The table below lists the density, volume per atom, density of states near the Fermi level and band gap of 11 crystals of space group Fm-3m, all calculated with rev-vdW-DF2 in CP2K 2026.2. It should be said that such calculations cannot tell us whether each of these crystals can actually be made. Some are known only on paper.

```
crystal	density (g/cm³)	volume per atom (Å³)	DOS within 0.2 eV of the Fermi level (states/eV per atom)	band gap (eV)
Y6ZnGaC2	5.02	22.89	1.17	0.00
Ta3Mo	15.34	17.29	1.06	0.00
Rb2TlWF6	5.42	20.62	1.59	0.00
Na2TlWF6	4.40	20.67	1.46	0.00
Li3Y	1.94	23.45	1.15	0.00
YAl3	3.48	20.27	0.59	0.00
K2TlWF6	4.71	20.46	1.55	0.00
Ta3Nb	14.66	18.01	1.40	0.00
K2PbClF6	3.34	21.59	0.91	0.00
Ta3Ru	16.07	16.64	0.61	0.00
YCd3	7.73	22.88	0.34	0.00
```

There is an inverse tendency here: a higher density usually comes with a smaller volume per atom. The tendency does not always hold. For YCd3 the density is 7.73 g/cm³, for YAl3 it is 3.48 g/cm³. The volume per atom of YCd3 is 22.88 Å³, which is larger than the 20.27 Å³ of YAl3. Density is the mean atomic mass over the volume per atom. For YCd3 the volume per atom is larger than for YAl3, but the mean atomic mass is larger still, 107 u against 42 u, and so YCd3 ends up denser. If we change only one element and move it down its group, the volume per atom does not change in one direction: Na2TlWF6 20.67 Å³, K2TlWF6 20.46 Å³, Rb2TlWF6 20.62 Å³.